**Table of computed transverse speed of sound, elastic constant C13 and Poisson's ratio for crystals that contain mercury**

The table lists the transverse speed of sound, elastic constant C13 and Poisson's ratio of 8 crystals that contain mercury. We calculate all values with PBEsol in the unnamed code.

```
crystal     structure  transverse speed of sound (km/s)  C13 (GPa)  Poisson's ratio
Cd4Hg2SeS5       P3m1                             1.676       42.4           0.3716
InHgPSe           R3m                             1.849       39.6           0.3306
ZnHg4S5         I-4m2                             1.598       57.3           0.3694
AlAgHg2S4       I-42m                             1.728       59.0           0.3758
Cd5HgTe6         P3m1                             1.488       27.5           0.3506
Li2HgPbTe4      I-42m                             1.069       21.6           0.3815
Hg6Se5S            R3                             1.328       37.0           0.3752
Hg3TeS2          P3m1                             1.320       36.8           0.3784
```

The transverse speed of sound and the Poisson's ratio run in opposite directions: where the transverse speed of sound is higher, the Poisson's ratio is usually lower. AlAgHg2S4 and Cd5HgTe6 illustrate a departure: the transverse speed of sound is 1.728 km/s for AlAgHg2S4 and 1.488 km/s for Cd5HgTe6, but the Poisson's ratio of AlAgHg2S4 (0.3758) is higher than that of Cd5HgTe6 (0.3506).

The table spans Poisson's ratio values between 0.3306, for InHgPSe, and 0.3815, for Li2HgPbTe4. The 5 crystals that contain sulfur have a mean Poisson's ratio of 0.3741, and the remaining ones a mean Poisson's ratio of 0.3542.